We calculate the density, mean nearest-neighbour distance and net spin moment per atom of 6 crystals of space group R3 with r2SCAN, running VASP, and collect the results in this table. Unlike the other columns, the mean atomic mass follows from the formula rather than from the calculations.

| crystal | density (g/cm³) | mean atomic mass (u) | mean nearest-neighbour distance (Å) | net moment per atom (μB) |
|---|---|---|---|---|
| ScMnFeBiO6 | 6.819 | 46.1 | 1.993 | 0.70 |
| AlFeBi2O6 | 8.373 | 59.7 | 1.989 | 0.50 |
| Hf2FeNiO6 | 8.282 | 56.8 | 2.033 | 0.60 |
| NaFeSb2O6 | 5.051 | 41.8 | 1.999 | 0.50 |
| Ni3TeO6 | 6.430 | 40.0 | 1.968 | 0.20 |
| ZnCuSi2O6 | 5.223 | 28.1 | 1.812 | 0.10 |

As a rule, though not without exceptions, the density is higher where the mean atomic mass is higher. NaFeSb2O6 breaks the pattern relative to Ni3TeO6. Its mean atomic mass is higher (41.8 u against 40.0 u), while its density is lower (5.051 g/cm³ against 6.430 g/cm³). The heavier atoms of NaFeSb2O6 would raise its density, but each occupies 13.8 Å³, while each atom of Ni3TeO6 occupies 10.3 Å³. That difference in volume makes NaFeSb2O6 the less dense crystal.